**Calculated maximum atomic spin moment and maximum gap near the Fermi level of point defects in crystals that contain zinc**

Runs with r2SCAN in the unnamed code give the maximum atomic spin moment and maximum gap near the Fermi level of 12 point defects in crystals that contain zinc shown below. The geometries are those relaxed beforehand with PBE.

| crystal | crystal structure | defect | max. spin moment of an atom (μB) | max. gap near the Fermi level (eV) |
|---|---|---|---|---|
| MnZnO2 | P1 | Zn vacancy (site 1 of 2), cell of 31 atoms | 3.941 | 0.40 |
| MgZn3O4 | I222 | N-doped, −1.5% biaxial strain in the (100) plane, cell of 32 atoms | 0.525 | 0.85 |
| MgZn2O3 | P3m1 | Au-doped, cell of 36 atoms | 0.340 | 1.04 |
| Zn6CdO7 | C2/m | Zn vacancy (site 2 of 3), cell of 41 atoms | 0.133 | 1.14 |
| Zn2GeSnO6 | R3 | N-doped, cell of 40 atoms | 0.620 | 1.48 |
| MgZnSn4O10 | Amm2 | In-doped, cell of 48 atoms | 0.142 | 1.63 |
| MgZnSi2N4 | P2_1 | N vacancy (site 1 of 4), cell of 31 atoms | 0.071 | 1.71 |
| MgZnCdO3 | P3m1 | Li-doped, cell of 24 atoms | 0.132 | 1.74 |
| MgZnO2 | Cm | Mg vacancy (site 3 of 4), cell of 31 atoms | 0.439 | 1.98 |
| MgZnSe2 | P3m1 | Zn vacancy, cell of 35 atoms | 0.232 | 1.98 |
| Mg3ZnO4 | R-3m | N-doped, cell of 72 atoms | 0.626 | 2.28 |
| NbVZnCdO7 | P1 | Bi-doped, cell of 44 atoms | 0.390 | 2.62 |

The largest maximum atomic spin moment belongs to the Zn vacancy in MnZnO2 (3.941 μB), the smallest to the N vacancy in MgZnSi2N4 (0.071 μB). No clear trend links maximum atomic spin moment to maximum gap near the Fermi level in this table. The 8 crystals that contain magnesium have a mean maximum atomic spin moment of 0.313 μB, the rest 1.271 μB.